Below you'll find the band gaps of 11 crystals that contain zirconium. Everything was calculated in VASP at the r2SCAN+rVV10 level. All structures had already been relaxed with r2SCAN+D3(BJ) before these calculations. The mean atomic mass is fixed by the formula alone and isn't an output of the calculations.

```
crystal,band gap (eV),mean atomic mass (u)
ZrTiP2Cl2 (Pm),1.659,45.32
ZrHf2S6 (P-31m),1.262,71.17
ZrHf3Se8 (P-1),0.724,104.87
ZrSi3S8 (P-3m1),0.512,36.00
Zr2HfTe2Se2S2 (C2),0.410,93.13
ZrTiSeS3 (P3m1),0.238,52.37
Zr2HfTaSe8 (P2/m),0.000,97.80
ZrBr3 (P6_3/mcm),0.000,82.73
ZrTeS2 (Pm),0.000,70.74
ZrWSeS3 (P3m1),0.000,75.04
ZrMo3S8 (Imm2),0.000,52.96
```

Between mean atomic mass and band gap there's no clear relation in this table. If you only looked at mean atomic mass, you'd call ZrHf2S6 (71.17 u) and ZrTeS2 (70.74 u) alike. Their band gap of 1.262 eV and 0.000 eV says otherwise.

The calculations say nothing about whether each of these crystals can be made, and some of them exist only on paper.